Gap between filled and empty levels and maximum atomic spin moment of point defects in crystals that contain zirconium

A table of 7 point defects in crystals that contain zirconium is given below, with the gap between filled and empty levels and maximum atomic spin moment of each. These quantities were computed with LAK, and VASP was used for the calculations. The crystal structures used here had been relaxed beforehand with a different method, PBE.

```
crystal	crystal structure	defect	gap between filled and empty levels (eV)	max. spin moment of an atom (μB)
Zr3Ge3N8	R3	C-doped, cell of 28 atoms	1.59	0.5
ZrHfO4	P-4m2	N-doped, cell of 24 atoms	1.10	0.5
ZrHf3O8	I-42m	Hf vacancy (site 2 of 2), cell of 23 atoms	0.18	0.7
Zr3GeO8	I-42m	16.7% V	1.06	1.0
BaZrO3	cubic perovskite	V-doped, cell of 40 atoms	0.00	1.0
ZrTiO4	I-4m2	Zr vacancy, cell of 29 atoms	0.00	1.1
ZrHfSi2O8	I-4m2	25% Fe	0.00	3.4
```

In general, the gap between filled and empty levels tends to be smaller where the maximum atomic spin moment is larger. This is a tendency, not a strict rule. The trend does not hold everywhere. Compared with the Hf vacancy in ZrHf3O8, Zr3GeO8 with 16.7% V has a larger maximum atomic spin moment (1.0 μB against 0.7 μB), but its gap between filled and empty levels is larger (1.06 eV against 0.18 eV).